This table covers 10 sheets that contain sulfur. For each crystal it gives the band gap and energy above the bulk. The values come from calculations with r2SCAN+D3(BJ), run in VASP 6.6.1.

| crystal | form | band gap (eV) | energy above the bulk (J/m²) |
|---|---|---|---|
| ReWS4 | single layer | 0.00 | 0.49 |
| W2Mo3Se7S3 | 2 layers | 1.27 | 0.46 |
| Hg4TeSO8 | 2 layers | 2.14 | 0.83 |
| SnTeS | 4 layers | 0.00 | 0.35 |
| ZrHf2TiS8 | 2 layers | 0.95 | 0.37 |
| TaS2 | 5 layers | 0.00 | 0.49 |
| Ga4In2SeS5 | single layer | 2.33 | 0.26 |
| VS2 | 4 layers | 0.00 | 0.53 |
| HfPt3Se5S3 | single layer | 0.84 | 0.38 |
| HfTaNb2S8 | 2 layers | 0.00 | 0.45 |

Of the crystals in the table, 3 contain selenium. For these, the band gap averages 1.48 eV. For the rest, it averages 0.44 eV. In this table, the band gap and the energy above the bulk show no clear relation.